I ran PBE+D3(BJ) calculations in VASP for 13 tellurium-doped crystals, and the table gives the gap between filled and empty levels, substitution energy and change in volume per atom that came out of them.

| crystal | crystal structure | defect | gap between filled and empty levels (eV) | substitution energy (eV) | change in volume (%) |
|---|---|---|---|---|---|
| WSeS | P-6m2 | Te-doped, cell of 24 atoms | 0.788 | 1.3 | 2.95 |
| MoSeS | P-6m2 | Te-doped, cell of 24 atoms | 0.658 | 1.1 | 2.92 |
| Sn4SeS7 | Cm | Te-doped, cell of 24 atoms | 0.752 | 0.9 | 2.90 |
| ZrSnS4 | P2/m | Te-doped, cell of 24 atoms | 0.000 | 1.0 | 2.50 |
| HfSeS | P2_1/m | Te-doped, cell of 24 atoms | 0.421 | 1.4 | 2.44 |
| GaInSe2 | R3m | Te-doped, cell of 28 atoms | 0.322 | 0.6 | 1.64 |
| BiSbSe2I2 | Pmn2_1 | Te-doped, cell of 24 atoms | 1.201 | 0.4 | 1.54 |
| W2Mo2SeS7 | P3m1 | Te-doped, cell of 48 atoms | 0.573 | 1.5 | 1.54 |
| HfSn4Se3S7 | Cm | Te-doped, cell of 30 atoms | 0.324 | 0.6 | 1.37 |
| ZrHfSnSe6 | P3m1 | Te-doped, cell of 36 atoms | 0.082 | 0.8 | 0.95 |
| BiSe | P-3m1 | Te-doped, cell of 36 atoms | 0.000 | 0.3 | 0.94 |
| WMoP2Cl2 | P3m1 | Te-doped, cell of 24 atoms | 0.000 | 1.3 | 0.87 |
| SiPCl | Cc | Te-doped, cell of 30 atoms | 0.000 | 1.5 | −1.43 |

- As a tendency, the gap between filled and empty levels and the change in volume per atom rise together in this table.
- The tendency does not hold for Te-doped HfSn4Se3S7 and Te-doped ZrSnS4. The gap between filled and empty levels of Te-doped HfSn4Se3S7 is 0.324 eV and that of Te-doped ZrSnS4 is 0.000 eV, but the change in volume per atom of Te-doped HfSn4Se3S7, 1.37 %, is smaller than the 2.50 % of Te-doped ZrSnS4.
- Another case I want to point out involves Te-doped BiSbSe2I2 and Te-doped MoSeS. I obtain a gap between filled and empty levels of 1.201 eV for Te-doped BiSbSe2I2 and 0.658 eV for Te-doped MoSeS, so Te-doped BiSbSe2I2 has the larger gap between filled and empty levels. The change in volume per atom of Te-doped BiSbSe2I2, however, is smaller, with 1.54 % for Te-doped BiSbSe2I2 against 2.92 % for Te-doped MoSeS.
- I find the largest change in volume per atom for Te-doped WSeS, 2.95 %, and the smallest for Te-doped SiPCl, −1.43 %.
- If I take the 7 crystals that contain sulfur, their changes in volume per atom average 2.37 %. For the rest of the table the average is 0.75 %.

The defects are neutral, and their energies are for atoms exchanged with the pure elements.